**Films with (101) faces, calculated surface energy and mean nearest-neighbour distance**

The table lists 8 films with (101) faces with their surface energy and mean nearest-neighbour distance, calculated with LDA in SIESTA.

| crystal | crystal structure | film | surface energy (J/m²) | mean nearest-neighbour distance (Å) |
|---|---|---|---|---|
| PdPb2(101) | I4/mcm | 6.7 Å | 0.83 | 2.781 |
| SrCu2S2(101) | I4/mmm | 10.7 Å | 0.96 | 2.421 |
| BaRh2As2(101) | I4/mmm | 11.5 Å | 1.14 | 2.569 |
| Bi2SeO2(101) | I4/mmm | 11.2 Å | 0.78 | 2.380 |
| CuO(101) | P4_2/mmc | 7.6 Å | 1.15 | 1.842 |
| MgF2(101) | rutile | 12.8 Å | 1.08 | 1.947 |
| PdSi(101) | P4/nmm | 11.3 Å | 1.88 | 2.423 |
| AlNi(101) | CsCl type | 12.2 Å | 2.05 | 2.420 |

The mean nearest-neighbour distance ranges from 1.842 Å for CuO(101) to 2.781 Å for PdPb2(101). In this set, the surface energy and the mean nearest-neighbour distance appear unrelated. A clear difference in the mean nearest-neighbour distance (2.569 Å against 1.842 Å) is found between BaRh2As2(101) and CuO(101), despite almost equal surface energies (1.14 J/m² against 1.15 J/m²).